Below are elastic constant C12, transverse speed of sound and maximum zone-centre phonon frequency without LO shift of 9 crystals of space group R3m. All values were calculated with SevenNet-0+D3(BJ) in SevenNet.

```
crystal       C12 (GPa)  transverse speed of sound (km/s)  max. phonon at Γ, no LO shift (cm⁻¹)
Mg2Zn3Cd2S7       47.85                              2.39                                347.96
Mg2Zn3Cd2Se7      42.32                              1.80                                298.22
InCdAsTe          32.57                              1.41                                192.74
AlGa4N5          132.44                              4.05                                739.19
Sb2As2Te5Se       38.72                              1.22                                189.12
SbAsTe2S          43.91                              1.02                                200.61
Mg2Zn3Cd2Te7      35.19                              1.51                                276.10
In2Sb2Te5Se       40.78                              1.04                                173.58
ZnAlAsSe          49.77                              2.39                                303.50
```

A higher transverse speed of sound is mostly found in crystals whose maximum zone-centre phonon frequency without LO shift is higher. SbAsTe2S does not fit this trend. Its maximum zone-centre phonon frequency without LO shift is higher than that of Sb2As2Te5Se (200.61 cm⁻¹ against 189.12 cm⁻¹), yet its transverse speed of sound is lower (1.02 km/s against 1.22 km/s). The highest transverse speed of sound belongs to AlGa4N5 (4.05 km/s), the lowest to SbAsTe2S (1.02 km/s).